This table gives calculated values of formation energy, density and mean nearest-neighbour distance for 9 crystals that contain nickel. The calculations were done with MACE-MPA-0 in MACE. The mean atomic mass is fixed by the formula alone, so it does not depend on the calculations.

```json
[
  {"crystal": "Ni2SnBi", "structure": "P-3m1", "formation energy (eV/atom)": -0.12, "mean atomic mass (u)": 111, "density (g/cm³)": 9.857, "mean nearest-neighbour distance (Å)": 2.6242},
  {"crystal": "Fe2Ni3Pt3", "structure": "Cmmm", "formation energy (eV/atom)": -0.18, "mean atomic mass (u)": 109, "density (g/cm³)": 13.730, "mean nearest-neighbour distance (Å)": 2.6105},
  {"crystal": "Ni2Au", "structure": "C2/m", "formation energy (eV/atom)": 0.16, "mean atomic mass (u)": 105, "density (g/cm³)": 12.920, "mean nearest-neighbour distance (Å)": 2.5772},
  {"crystal": "NiRuMo", "structure": "C2/m", "formation energy (eV/atom)": 0.04, "mean atomic mass (u)": 85, "density (g/cm³)": 10.498, "mean nearest-neighbour distance (Å)": 2.5522},
  {"crystal": "Al3NiRu2", "structure": "P-3m1", "formation energy (eV/atom)": -0.69, "mean atomic mass (u)": 57, "density (g/cm³)": 7.228, "mean nearest-neighbour distance (Å)": 2.5452},
  {"crystal": "HfNi2Si2", "structure": "I4/mmm", "formation energy (eV/atom)": -0.77, "mean atomic mass (u)": 70, "density (g/cm³)": 8.569, "mean nearest-neighbour distance (Å)": 2.3914},
  {"crystal": "NiPtSiGe", "structure": "Pm", "formation energy (eV/atom)": -0.48, "mean atomic mass (u)": 89, "density (g/cm³)": 10.175, "mean nearest-neighbour distance (Å)": 2.3774},
  {"crystal": "Co5Ni3SiGe3", "structure": "P3m1", "formation energy (eV/atom)": -0.23, "mean atomic mass (u)": 60, "density (g/cm³)": 8.625, "mean nearest-neighbour distance (Å)": 2.3590},
  {"crystal": "Co3Ni3As4P2", "structure": "Cm", "formation energy (eV/atom)": -0.35, "mean atomic mass (u)": 60, "density (g/cm³)": 7.361, "mean nearest-neighbour distance (Å)": 2.2645}
]
```

In most cases, a crystal whose density is higher also has a higher mean atomic mass. Not every pair follows this. The mean atomic mass of Ni2Au (105 u) is lower than that of Ni2SnBi (111 u), even though Ni2Au has a higher density, 12.920 g/cm³ against 9.857 g/cm³.

Ni2SnBi has heavier atoms than Ni2Au, yet it is the less dense of the two. Its atoms take up more room, at 18.7 Å³ compared with 13.5 Å³, and since density is mean atomic mass over volume per atom, that is enough to account for it. The highest density in this table is that of Fe2Ni3Pt3, 13.730 g/cm³, while the lowest is that of Al3NiRu2, 7.228 g/cm³.